The following table gives calculated distance to the site's neighbours and change in volume per atom for 11 point defects in crystals that contain gallium. The calculations used PET-MAD-S 1.6 and were carried out in UPET 0.3.1.

\begin{tabular}{lrrrr}
\hline
crystal & crystal structure & defect & mean distance to neighbours (Å) & change in volume (\%) \\
\hline
LaGaO3 & R-3c & 16.7\% F & 2.20 & 5.70 \\
Ga7Sb4As3 & Cm & 14.3\% Ge & 2.56 & 1.43 \\
GaInSb2 & P3m1 & Hg-doped, cell of 36 atoms & 2.80 & 0.55 \\
AlGaAsN & Pmm2 & 12.5\% C & 1.99 & 0.15 \\
Al3Ga3Sb2P4 & Pmm2 & 16.7\% Ge & 2.51 & 0.01 \\
MgGa2O4 & spinel & Ge-doped, cell of 28 atoms & 1.93 & -0.03 \\
Ga4Sb3P & P-43m & 8.33\% Sn & 2.59 & -0.04 \\
Sc3GaN4 & Pmmm & 25\% O & 2.25 & -0.15 \\
GaB2As3 & P3m1 & 16.7\% Si & 2.31 & -0.30 \\
Ga7Pt3 & Im-3m & Si-doped, cell of 40 atoms & 2.52 & -0.38 \\
GaCuSe2 & I-42d & C-doped, cell of 40 atoms & 1.93 & -3.03 \\
\hline
\end{tabular}

Averaged over the 4 crystals that contain antimony, the distance to the site's neighbours is 2.61 Å, compared with 2.16 Å for the remaining crystals. Knowing the distance to the site's neighbours of a crystal in this set does not tell you much about its change in volume per atom.